## Crystals that contain lanthanum: elastic constant C44, elastic constant C12 and elastic constant C11

This data set contains 8 crystals that contain lanthanum. For each, UPET with PET-MAD-S 1.6 provides the calculated elastic constant C44, elastic constant C12 and elastic constant C11.

```
crystal    structure  C44 (GPa)  C12 (GPa)  C11 (GPa)
LaB2C2        P4/mbm      68.54      151.3        339
LaCd2Ru2B     P4/mmm      47.04       71.5        241
La2Se2S        P-6m2       8.19       61.3         68
La2AsClF2       P4mm      26.62       45.2        120
BaLaAg4        F-43m      17.94       43.5         63
LaB6           Pm-3m      72.17       40.9        297
BaLaMg4        F-43m      18.68       18.8         55
CsLaTe2         R-3m      17.48       11.9         43
```

Crystals with a higher elastic constant C11 mostly have a higher elastic constant C44 as well. La2Se2S breaks the pattern relative to BaLaMg4. Its elastic constant C11 is higher (68 GPa against 55 GPa), while its elastic constant C44 is lower (8.19 GPa against 18.68 GPa).